Gap between filled and empty levels and maximum atomic spin moment computed for point defects in crystals that contain oxygen

For 16 point defects in crystals that contain oxygen, the gap between filled and empty levels and maximum atomic spin moment were calculated with r2SCAN in VASP 6.6.1 and collected in the table below. Before these calculations, all structures had been relaxed using PBEsol.

```
crystal    crystal structure                                                                       defect  gap between filled and empty levels (eV)  max. spin moment of an atom (μB)
Li2AlFeO4             Pmn2_1                                          Fe-on-Al antisite, cell of 32 atoms                                      1.77                              4.06
NaRhO2                  R-3m  Rh-on-Na antisite, −3% biaxial strain in the (0001) plane, cell of 28 atoms                                      1.30                              1.59
HfO2                P4_2/nmc            Nb-doped, −2% biaxial strain in the (001) plane, cell of 24 atoms                                      0.26                              0.78
CdAs2O6                P-31m                                                   Mo-doped, cell of 27 atoms                                      0.48                              0.76
LaScO3                  Pnma                                                                       25% Ti                                      0.45                              0.75
CdTiO3                   R-3                                                                      16.7% N                                      0.97                              0.54
Al3GaO6                   R3                                                   Sn-doped, cell of 40 atoms                                      0.05                              0.34
MgZnO2                  P3m1                                   Mg vacancy (site 3 of 3), cell of 35 atoms                                      0.00                              0.33
ScAlO3                   R3c                                                                     12.5% Pb                                      0.50                              0.27
NaNO3                   R-3c                                                   Si-doped, cell of 30 atoms                                      0.12                              0.25
Si2GeO6                   C2                                                                       25% Al                                      0.00                              0.24
LuAgO2                  R-3m                                                   Pb-doped, cell of 28 atoms                                      0.00                              0.22
HfZn2GeO6                 R3                                   Zn vacancy (site 2 of 2), cell of 39 atoms                                      0.00                              0.17
Ba2CuClO2               R-3m                                                 Cu vacancy, cell of 23 atoms                                      0.00                              0.15
BaTiO3                  Amm2                                                                     8.33% Cd                                      0.00                              0.09
LuH3O3                  P6_3                                                   Ca-doped, cell of 28 atoms                                      0.00                              0.07
```

Crystals with a larger maximum atomic spin moment tended to have a larger gap between filled and empty levels as well. The tendency did not hold for Nb-doped HfO2 and CdTiO3 with 16.7% N. With a larger maximum atomic spin moment (0.78 μB against 0.54 μB), Nb-doped HfO2 nevertheless had the smaller gap between filled and empty levels of the two (0.26 eV against 0.97 eV). A mean gap between filled and empty levels of 0.77 eV was found for the 3 crystals that contain aluminium, compared with 0.28 eV for the remainder.